We calculated the density of states near the Fermi level and mean nearest-neighbour distance of 8 sheets that contain titanium with PBEsol, using VASP 6.6.1, and the results are given below.

```
crystal	DOS within 0.2 eV of the Fermi level (states/eV per atom)	mean nearest-neighbour distance (Å)
TiTe2	0.5	2.75
TiSn3Se8	0.2	2.64
TiTeSe	0.4	2.60
HfTi2Se6	0.2	2.56
Ti2Sn2SeS7	0.2	2.46
TiWSe2S2	0.5	2.44
HfTiMoS6	0.6	2.43
Ti3Se2S4	0.2	2.42
```

The density of states near the Fermi level and the mean nearest-neighbour distance did not appear to be related in any clear way here. TiTe2 had the largest mean nearest-neighbour distance, 2.75 Å, and Ti3Se2S4 the smallest, 2.42 Å.